For 15 films with (010) faces that contain silicon, this entry gives density of states near the Fermi level, surface energy and work function as obtained from PBE calculations in CP2K 2026.2.

```
crystal        crystal structure    film  DOS within 0.2 eV of the Fermi level (states/eV per atom)  surface energy (J/m²)  work function (eV)
PdPtSi2(010)              P2_1/m   7.2 Å                                                      0.366                   1.42               4.805
PtSi(010)                   Pnma   9.1 Å                                                      0.372                   1.46               4.980
Nb3WSi8(010)                Immm  12.2 Å                                                      0.406                   1.93               4.352
NiPtSi2(010)              Pmc2_1  17.6 Å                                                      0.441                   2.08               4.822
HfTiSiC(010)              Pmc2_1   9.6 Å                                                      0.494                   1.96               3.989
CoNiSi2(010)              Pmc2_1  11.6 Å                                                      0.508                   2.98               3.960
VW3Si8(010)                 Immm  11.8 Å                                                      0.564                   2.46               4.510
CoPdSi2(010)              P2_1/m   6.6 Å                                                      0.584                   1.76               4.567
TiPdSi2(010)              Pmc2_1  14.4 Å                                                      0.595                   1.32               4.645
TiNbSi2(010)                Immm   9.1 Å                                                      0.603                   1.29               3.883
NiIrSi2(010)              Pmc2_1   6.0 Å                                                      0.636                   2.72               4.831
TiSi(010)                   Pnma   7.3 Å                                                      0.681                   1.93               4.022
W3Si4Ge2(010)               Fmm2   6.9 Å                                                      0.693                   1.83               4.388
HfTiSi2(010)              P2_1/m   3.7 Å                                                      0.710                   1.92               4.244
TaIrSi(010)                 Pnma   3.8 Å                                                      0.822                   2.55               4.836
```

In this set the density of states near the Fermi level is highest for TaIrSi(010) (0.822 states/eV per atom) and lowest for PdPtSi2(010) (0.366 states/eV per atom). No clear relation between density of states near the Fermi level and surface energy appears in this table. The 3 crystals that contain platinum have a mean density of states near the Fermi level of 0.393 states/eV per atom. The others average 0.608 states/eV per atom.